## Calculation results for point defects in crystals that contain tin, defect formation energy, outward shift of the neighbours and density of states near the Fermi level

The table covers 6 point defects in crystals that contain tin. Its columns give the defect formation energy, outward shift of the neighbours and density of states near the Fermi level. Every value comes from a calculation with PBE in the unnamed code.

```
crystal,crystal structure,defect,defect formation energy (eV),mean outward shift of neighbours (Å),DOS within 0.4 eV of the Fermi level (states/eV per atom)
GeSn2C,R3m,"Sn vacancy (3-fold site), cell of 27 atoms",2.0,0.46,0.286
Si3Ge3Sn2C2,P1,"Si vacancy (site 3 of 3), cell of 29 atoms",-0.6,0.21,0.126
SnP3,R-3m,"Sn-on-P antisite, cell of 32 atoms",0.6,0.18,0.219
GeSn3,P-4m2,"Sn-on-Ge antisite, −1.6% biaxial strain in the (001) plane, cell of 32 atoms",-0.1,0.14,0.103
Si4Ge3Sn,P3m1,"Si vacancy (next to 4 Ge), cell of 31 atoms",1.9,-0.15,0.172
Si3Sn,C2,"Sn vacancy, cell of 31 atoms",2.3,-0.76,0.222
```

Where the density of states near the Fermi level is higher, the defect formation energy is mostly higher too. The Sn vacancy in GeSn2C and the Sn vacancy in Si3Sn break the tendency. With 0.286 states/eV per atom, the density of states near the Fermi level of the Sn vacancy in GeSn2C is higher than the 0.222 states/eV per atom of the Sn vacancy in Si3Sn. Its defect formation energy, 2.0 eV, is lower than the 2.3 eV of the Sn vacancy in Si3Sn. No charged defects are included. The energies are for atom exchange with the pure elements.